## Median optical transition energy and reflectance at 589 nm of crystals of two elements

We calculated the median optical transition energy and reflectance at 589 nm of 7 crystals of two elements with r2SCAN+rVV10 (shifted to the HSE06 gap), using VASP, and list them in the table.

```json
[
  {"crystal": "SnSe", "structure": "Pnma", "median optical transition energy (eV)": 3.45, "reflectance at 589 nm (%)": 46},
  {"crystal": "PbS", "structure": "Cmcm", "median optical transition energy (eV)": 3.86, "reflectance at 589 nm (%)": 39},
  {"crystal": "WSe2", "structure": "P6_3/mmc", "median optical transition energy (eV)": 4.92, "reflectance at 589 nm (%)": 38},
  {"crystal": "MoO3", "structure": "P2_1/m", "median optical transition energy (eV)": 7.11, "reflectance at 589 nm (%)": 17},
  {"crystal": "Sn2O3", "structure": "R-3", "median optical transition energy (eV)": 7.14, "reflectance at 589 nm (%)": 14},
  {"crystal": "Ge2O3", "structure": "R-3", "median optical transition energy (eV)": 9.07, "reflectance at 589 nm (%)": 12},
  {"crystal": "GeH4", "structure": "P2_12_12_1", "median optical transition energy (eV)": 9.60, "reflectance at 589 nm (%)": 6}
]
```

Among these crystals, SnSe has the lowest median optical transition energy, 3.45 eV, and GeH4 the highest, 9.60 eV. The order of the crystals by reflectance at 589 nm is the exact reverse of their order by median optical transition energy. Among the crystals, 3 contain oxygen. Their median optical transition energy averages 7.77 eV, while that of the others averages 5.46 eV.